**Computed change in volume per atom and distance to the site's neighbours in point defects in crystals that contain germanium**

Here you find 6 point defects in crystals that contain germanium with their change in volume per atom and distance to the site's neighbours, all calculated with PET-OMat-S using UPET 0.3.1.

| crystal | crystal structure | defect | change in volume (%) | mean distance to neighbours (Å) |
|---|---|---|---|---|
| Si7Ge | Cm | 7.14% Mg | 3.82 | 2.586 |
| SiGePbC | P3m1 | 25% As, −2.4% biaxial strain in the (0001) plane | 3.14 | 2.502 |
| SiGe | P3m1 | Al-doped, cell of 36 atoms | 0.83 | 2.473 |
| Hf2SiGeO8 | I-4 | 6.25% N | 0.81 | 1.834 |
| Si3Ge | Pmc2_1 | Ga-doped, cell of 32 atoms | 0.26 | 2.412 |
| Pt2Ge | P-62m | Ga-doped, cell of 27 atoms | -0.16 | 2.606 |

The distance to the site's neighbours ranges from 1.834 Å for Hf2SiGeO8 with 6.25% N up to 2.606 Å for Ga-doped Pt2Ge. In this table, change in volume per atom and distance to the site's neighbours are not related in any clear way.